The table below gives the minimum direct gap, ionisation energy and electron affinity for 17 films with (010) faces. All values were obtained from rSCAN calculations carried out in VASP. Structural relaxation had been carried out separately with PBEsol before the properties were computed.

\begin{tabular}{lrrrrr}
\hline
crystal & crystal structure & film & minimum direct gap (eV) & ionisation energy (eV) & electron affinity (eV) \\
\hline
GeSnSb2Te3Se2(010) & Cm & 11.8 Å & 0.7 & 4.658 & 3.973 \\
HgPb3Te3Se(010) & Amm2 & 6.1 Å & 0.9 & 4.683 & 4.003 \\
Ge5Te3S2(010) & Cm & 8.0 Å & 1.0 & 4.958 & 4.079 \\
CsRbCu2O4(010) & Amm2 & 7.6 Å & 1.0 & 3.959 & 3.381 \\
Sb4Te3Se3(010) & C2/m & 8.3 Å & 1.1 & 5.101 & 4.071 \\
BiSbSe3(010) & Cc & 11.2 Å & 1.2 & 5.137 & 4.020 \\
Si2GeN4(010) & P2\_1/m & 7.4 Å & 1.3 & 6.148 & 4.857 \\
TaVO5(010) & P2\_1/m & 9.3 Å & 1.4 & 6.705 & 5.314 \\
AgBi2S3Br(010) & P2\_1/m & 10.0 Å & 1.4 & 5.496 & 4.143 \\
CsInTe3(010) & P2\_1/c & 19.9 Å & 1.5 & 4.500 & 3.115 \\
Ga2AsP(010) & Cm & 17.6 Å & 1.7 & 5.325 & 3.879 \\
ZnCd3Se4(010) & Cm & 10.5 Å & 1.9 & 6.088 & 4.152 \\
CaHgF4(010) & Cmmm & 11.1 Å & 2.4 & 7.482 & 5.126 \\
TiO2(010) & Pbca & 13.8 Å & 2.7 & 8.221 & 5.548 \\
Bi2O3(010) & P2\_1/c & 8.1 Å & 3.0 & 5.315 & 2.567 \\
Li2HfO3(010) & C2/c & 8.9 Å & 3.7 & 5.847 & 2.111 \\
Na2SO4(010) & Fddd & 4.9 Å & 5.3 & 6.821 & 1.533 \\
\hline
\end{tabular}

Of all entries, the ionisation energy is highest for TiO2(010), at 8.221 eV, and lowest for CsRbCu2O4(010), at 3.959 eV. In general, the minimum direct gap increases with the ionisation energy, so that a higher ionisation energy mostly goes along with a larger minimum direct gap. For TaVO5(010) and Bi2O3(010) the trend is reversed: TaVO5(010) has the higher ionisation energy of the two (6.705 eV against 5.315 eV), while its minimum direct gap is smaller (1.4 eV against 3.0 eV). The 5 crystals that contain tellurium have a mean ionisation energy of 4.780 eV, compared with 6.045 eV for the remaining crystals.